Below you will find 11 crystals that contain gallium, together with their formation energy, volume per atom and density. These numbers were calculated using UPET 0.3.1 and PET-MAD-S 1.6. Unlike the other columns, the mean atomic mass is simply worked out from the formula of each crystal.

```
crystal,mean atomic mass (u),formation energy (eV/atom),volume per atom (Å³),density (g/cm³)
GaCdB4 (Pmmm),37.56,0.4297,10.506,5.9
Ga3AlN4 (Pm),36.52,-0.9185,11.131,5.4
Ga5InN6 (Pm),45.62,-0.5437,12.031,6.3
Ga2InN3 (R3),49.38,-0.4396,12.700,6.5
GaRu2P (P2_1),75.71,-0.4947,13.850,9.1
Ga2BP3 (Imm2),40.53,-0.3792,16.977,4.0
Al2Ga3InAs6 (P31m),68.96,-0.4725,23.747,4.8
Ga2In3AsP4 (R3m),68.27,-0.3985,24.043,4.7
Ga2SbP (F-43m),73.05,-0.2912,24.472,5.0
GaIn3As3P (Amm2),83.74,-0.3855,26.330,5.3
GaSbTe2Se (Imm2),105.13,-0.0741,27.217,6.4
```

The largest volume per atom in this table is that of GaSbTe2Se, 27.217 Å³, while the smallest is that of GaCdB4, 10.506 Å³. There is a tendency here: the higher the mean atomic mass, the larger the volume per atom. It does not hold for every pair. Not every pair follows this. The volume per atom of GaRu2P (13.850 Å³) is smaller than that of Ga2In3AsP4 (24.043 Å³), even though GaRu2P has a higher mean atomic mass, 75.71 u against 68.27 u.